The table lists minimum optical phonon frequency, Young's modulus and lattice parameter a for 11 crystals of space group P2_1 that contain germanium. I calculated every value with SevenNet-l3i5, running SevenNet.

| crystal | min. optical phonon at Γ (cm⁻¹) | Young's modulus (GPa) | a (Å) |
|---|---|---|---|
| MnFeGe2 | 104.72 | 137.1 | 4.6742 |
| Ru4Si3Ge | 74.06 | 149.3 | 6.7271 |
| SiGeP2O | 80.13 | 48.9 | 5.9310 |
| Ir2SiGe | 67.78 | 83.9 | 4.7494 |
| NiRuSiGe | 102.22 | 145.8 | 4.7085 |
| NiRuGe2 | 84.97 | 104.3 | 4.7379 |
| CoIrSiGe | 89.10 | 125.1 | 4.6298 |
| Ru2SiGe | 99.02 | 132.6 | 4.8115 |
| Ni4Si3Ge | 59.04 | 78.4 | 6.4147 |
| MnReGe2 | 65.85 | 151.3 | 4.7524 |
| Mn2SiGe | 102.94 | 170.2 | 4.6260 |

In terms of lattice parameter a, the range runs from 4.6260 Å for Mn2SiGe up to 6.7271 Å for Ru4Si3Ge. Where the minimum optical phonon frequency is higher, the lattice parameter a tends to be smaller. Ru4Si3Ge doesn't follow this. Its minimum optical phonon frequency is higher than that of MnReGe2 (74.06 cm⁻¹ against 65.85 cm⁻¹), yet its lattice parameter a, 6.7271 Å, is larger than the 4.7524 Å of MnReGe2.